Worked example: Fermi velocity and density of states near the Fermi level of crystals of three elements

Below you will find 8 crystals of three elements, together with their Fermi velocity and density of states near the Fermi level. These numbers were calculated using PySCF and PBE. Before these calculations, the crystal structures were relaxed with a different method, PBE+D3(BJ). The mean atomic mass is fixed by the formula alone, so it does not depend on the calculations.

```
crystal  structure  mean atomic mass (u)  mean Fermi velocity (×10⁵ m/s)  DOS within 0.2 eV of the Fermi level (states/eV per atom)
ZnSiN2       P-6m2                  30.4                           5.268                                                      0.274
RhAsI         P3m1                 101.6                           5.256                                                      0.470
ZrTeSe        P3m1                  99.3                           4.216                                                      0.249
TiSeS         P3m1                  53.0                           3.693                                                      0.246
ZnGeN2       P-6m2                  41.5                           3.428                                                      0.383
MoPBr          R3m                  68.9                           3.093                                                      0.174
ZnSnN2       P-6m2                  53.0                           2.958                                                      0.271
NbTeS          R3m                  84.2                           2.105                                                      1.040
```

If you compare the Fermi velocity with the mean atomic mass, you will not find any clear pattern here. Compare ZnSiN2 with RhAsI. Their Fermi velocity is almost identical, at 5.268 ×10⁵ m/s and 5.256 ×10⁵ m/s, yet the mean atomic mass is 30.4 u for ZnSiN2 and 101.6 u for RhAsI. Only one element differs along the series ZnSiN2 5.268 ×10⁵ m/s, ZnGeN2 3.428 ×10⁵ m/s, ZnSnN2 2.958 ×10⁵ m/s, each time taking the next element down the same group, and each step brings a fall in the Fermi velocity.